This table reports calculated density, mean nearest-neighbour distance and formation energy for 12 crystals of space group R-3m that contain carbon. All values come from PBEsol calculations performed in VASP.

```
crystal  density (g/cm³)  mean nearest-neighbour distance (Å)  formation energy (eV/atom)
TiCr4C5              6.1                                 2.03                     -0.1240
Nb4WC5               9.4                                 2.20                     -0.4825
AlW2C               12.9                                 2.30                      0.0174
In2CO                7.9                                 2.35                      0.0283
Y2CO                 5.7                                 2.45                     -1.8303
TiWC2               10.6                                 2.15                     -0.5146
ZnB12C2              3.2                                 1.67                      0.0353
K6SeC                1.6                                 3.05                      0.2482
Ga2CS                5.9                                 2.27                      0.2545
Nb2CO                7.9                                 2.19                     -1.2792
NbCr4C5              6.8                                 2.04                     -0.0184
Zr4C3                6.5                                 2.27                     -0.8328
```

No consistent tendency in the density can be read from the mean nearest-neighbour distance for this set of crystals. Although AlW2C and Zr4C3 are close in mean nearest-neighbour distance, at 2.30 Å and 2.27 Å, their density differs markedly, being 12.9 g/cm³ and 6.5 g/cm³ respectively.